# Comparing formation energy, Poisson's ratio and mean nearest-neighbour distance across crystals of space group R3

The table below lists the formation energy, Poisson's ratio and mean nearest-neighbour distance of 8 crystals of space group R3, and every value in it was calculated with MACE-MPA-0 in MACE 0.3.16.

```
crystal	formation energy (eV/atom)	Poisson's ratio	mean nearest-neighbour distance (Å)
ZnIn2SnO6	-1.6932	0.33	2.077
GaIn6Sb7	-0.1240	0.31	2.798
LuYScAlO6	-3.5098	0.29	2.030
AlGa4InP6	-0.4144	0.29	2.402
LuSc2AlO6	-3.5383	0.28	2.007
Na2TaNbO6	-2.6987	0.28	2.028
NaHf2BiO6	-2.8493	0.26	2.123
Mn3FeGe4	-0.1450	0.23	2.398
```

Reading down the column, we find that the formation energy is highest for GaIn6Sb7, at -0.1240 eV/atom, and lowest for LuSc2AlO6, at -3.5383 eV/atom. The mean nearest-neighbour distance and the formation energy generally go up together here: where the mean nearest-neighbour distance is larger, the formation energy is usually higher too. An exception can be found in LuYScAlO6 and Na2TaNbO6. With 2.030 Å, LuYScAlO6 has a larger mean nearest-neighbour distance than Na2TaNbO6 with 2.028 Å, yet its formation energy (-3.5098 eV/atom) is lower than the formation energy of Na2TaNbO6 (-2.6987 eV/atom). The mean formation energy is -2.8579 eV/atom for the 5 crystals that contain oxygen and -0.2278 eV/atom for the crystals that remain.